The unnamed code was used to calculate minimum optical phonon frequency, maximum zone-centre phonon frequency without LO shift, density and lattice parameter a at the PBEsol level for 7 crystals of space group F-43m that contain selenium, and the table reports the values obtained.

```json
[
  {"crystal": "LiInCo4Se8", "min. optical phonon at Γ (cm⁻¹)": 93.54, "max. phonon at Γ, no LO shift (cm⁻¹)": 332.50, "density (g/cm³)": 6.2, "a (Å)": 10.2069},
  {"crystal": "Al5CuSe8", "min. optical phonon at Γ (cm⁻¹)": 81.68, "max. phonon at Γ, no LO shift (cm⁻¹)": 387.35, "density (g/cm³)": 4.8, "a (Å)": 10.4977},
  {"crystal": "In5CuSe8", "min. optical phonon at Γ (cm⁻¹)": 32.89, "max. phonon at Γ, no LO shift (cm⁻¹)": 212.56, "density (g/cm³)": 6.0, "a (Å)": 11.1975},
  {"crystal": "LiScCo4Se8", "min. optical phonon at Γ (cm⁻¹)": 77.43, "max. phonon at Γ, no LO shift (cm⁻¹)": 333.71, "density (g/cm³)": 5.8, "a (Å)": 10.1841},
  {"crystal": "Ga5CuSe8", "min. optical phonon at Γ (cm⁻¹)": 41.19, "max. phonon at Γ, no LO shift (cm⁻¹)": 245.83, "density (g/cm³)": 5.8, "a (Å)": 10.6127},
  {"crystal": "LiAlCo4Se8", "min. optical phonon at Γ (cm⁻¹)": 97.50, "max. phonon at Γ, no LO shift (cm⁻¹)": 364.26, "density (g/cm³)": 5.9, "a (Å)": 10.0594},
  {"crystal": "CsLiMoSe4", "min. optical phonon at Γ (cm⁻¹)": -40.23, "max. phonon at Γ, no LO shift (cm⁻¹)": 359.19, "density (g/cm³)": 2.9, "a (Å)": 10.8605}
]
```

The largest value of lattice parameter a is found for In5CuSe8, the smallest for LiAlCo4Se8. The two values are 11.1975 Å and 10.0594 Å. On the whole, lattice parameter a decreases as minimum optical phonon frequency increases. Entries with a higher minimum optical phonon frequency mostly show a smaller lattice parameter a. Compare LiInCo4Se8 (minimum optical phonon frequency 93.54 cm⁻¹, lattice parameter a 10.2069 Å) with LiScCo4Se8 (minimum optical phonon frequency 77.43 cm⁻¹, lattice parameter a 10.1841 Å). Here the crystal with the higher minimum optical phonon frequency has the larger lattice parameter a. For Al5CuSe8 10.4977 Å, Ga5CuSe8 10.6127 Å, In5CuSe8 11.1975 Å, which differ only in one element taken from successive periods of the same group, each step down the group raises the lattice parameter a. Of the crystals in the table, 3 contain cobalt. Their mean lattice parameter a is 10.1501 Å, compared with 10.7921 Å for the others. Phonon frequencies are tabulated in the usual convention, with imaginary frequencies entered as negative numbers. Any negative entry therefore marks the structure as unstable in its present form. These results do not establish that all listed crystals can be made, and some of them exist only on paper.